The table lists the minimum direct gaps of 13 crystals of three elements, calculated with LDA in CP2K. The geometries come from a prior relaxation with PBEsol. The mean atomic masses were not computed but derived from the formulas.

| crystal | structure | minimum direct gap (eV) | mean atomic mass (u) |
|---|---|---|---|
| SnSiO4 | C2/m | 2.5 | 35.13 |
| Cd3HgTe4 | Cm | 0.2 | 131.03 |
| GeSnO4 | Pmn2_1 | 0.8 | 42.56 |
| AlGaO3 | C2/m | 3.4 | 28.94 |
| TiSi3O8 | R3m | 4.3 | 21.68 |
| ScIn3O6 | P-3m1 | 1.3 | 48.54 |
| YAlN2 | P3m1 | 2.4 | 35.98 |
| ScGaN2 | P-3m1 | 0.9 | 35.67 |
| ZnIn2O4 | spinel | 1.2 | 51.29 |
| YScO3 | R32 | 4.3 | 36.37 |
| Al5GaN6 | P31m | 3.8 | 24.06 |
| Cd3SeS2 | P31m | 0.7 | 80.05 |
| MgGeN2 | Pna2_1 | 2.9 | 31.24 |

Averaged over the 3 crystals that contain aluminium, the minimum direct gap is 3.2 eV. For the remaining crystals it is 1.9 eV. In general, the mean atomic mass decreases as the minimum direct gap increases, though not in every case. The trend does not always hold. YScO3 has a larger minimum direct gap than MgGeN2 (4.3 eV against 2.9 eV), yet its mean atomic mass is higher: 36.37 u compared with 31.24 u.